We calculated the outward shift of the neighbours and maximum shift of a host atom of 13 point defects in crystals that contain cadmium with PET-OMat-S as implemented in UPET, and the table that follows reports the values obtained.

| crystal | crystal structure | defect | mean outward shift of neighbours (Å) | max. shift of a host atom (Å) |
|---|---|---|---|---|
| Cd2Sn2AsP3 | C2 | As-on-Cd antisite, cell of 32 atoms | -0.03 | 0.0 |
| CdPd5Se | P4/mmm | Pd vacancy (12-fold site), cell of 27 atoms | -0.02 | 0.1 |
| Cd7Se2S5 | R3m | Cd vacancy (site 4 of 7), cell of 41 atoms | -0.02 | 0.1 |
| CdNiO2 | R-3m | Ni vacancy, cell of 31 atoms | 0.16 | 0.2 |
| ZnCdSnO4 | Imma | Zn vacancy, cell of 27 atoms | 0.15 | 0.2 |
| Cd2SeS | R-3m | Se vacancy, cell of 27 atoms | 0.19 | 0.2 |
| Zn2CdHgS4 | P3m1 | Zn vacancy (site 2 of 2), cell of 31 atoms | 0.02 | 0.2 |
| Cd8TeSe3S4 | Pm | Te-on-Cd antisite (site 3 of 8), cell of 32 atoms | 0.12 | 0.3 |
| Zn2Cd2SeS3 | R3m | S vacancy (next to 4 Cd), cell of 31 atoms | -0.31 | 0.5 |
| Cd4TeSe2S | P3m1 | Cd-on-Se antisite (site 2 of 2), cell of 32 atoms | 0.20 | 0.5 |
| MgCdSe2 | R3m | Se vacancy (next to 3 Cd and 1 Mg), cell of 27 atoms | -0.29 | 0.6 |
| MgCd2S3 | P3m1 | S vacancy (next to 1 Cd and 3 Mg), cell of 23 atoms | -0.17 | 0.8 |
| Cd3Te2Se | C2 | Se vacancy, cell of 23 atoms | 0.04 | 1.2 |

Sorting the crystals by maximum shift of a host atom does not bring their outward shift of the neighbours into any recognizable order. For the 3 crystals that contain tellurium, the mean maximum shift of a host atom is 0.7 Å, and for all other crystals in the table it is 0.3 Å. Of all the crystals listed, the Se vacancy in Cd3Te2Se shows the largest maximum shift of a host atom (1.2 Å) and the As-on-Cd antisite in Cd2Sn2AsP3 the smallest (0.0 Å).